Films that contain oxygen and their electron affinity, ionisation energy and band gap

This table covers 6 films that contain oxygen. Their electron affinity, ionisation energy and band gap were calculated with PBE+D3(BJ) using CP2K 2026.2. Relaxed structures served as input, obtained beforehand with r2SCAN.

```
crystal          crystal structure    film  electron affinity (eV)  ionisation energy (eV)  band gap (eV)
Zn2CuAs2O8(001)                P-1  12.6 Å                   5.571                    7.69            2.1
Si2N2O(110)                 Cmc2_1  18.9 Å                   2.952                    6.70            3.8
SrBiClO2(100)                 Cmcm   5.7 Å                   3.830                    6.00            2.2
Mg2Ge3O8(100)                 C2/m  14.6 Å                   2.308                    5.45            3.1
Ca4P2O(100)                 I4/mmm  11.3 Å                   2.635                    2.85            0.2
K2O(110)              antifluorite  11.2 Å                   1.399                    2.52            1.1
```

The ionisation energy ranges from 2.52 eV for K2O(110) to 7.69 eV for Zn2CuAs2O8(001). Crystals with a larger electron affinity tend to have a higher ionisation energy as well. Compared with Si2N2O(110), SrBiClO2(100) has a larger electron affinity, 3.830 eV against 2.952 eV. Even so, its ionisation energy of 6.00 eV is lower than that of Si2N2O(110), 6.70 eV.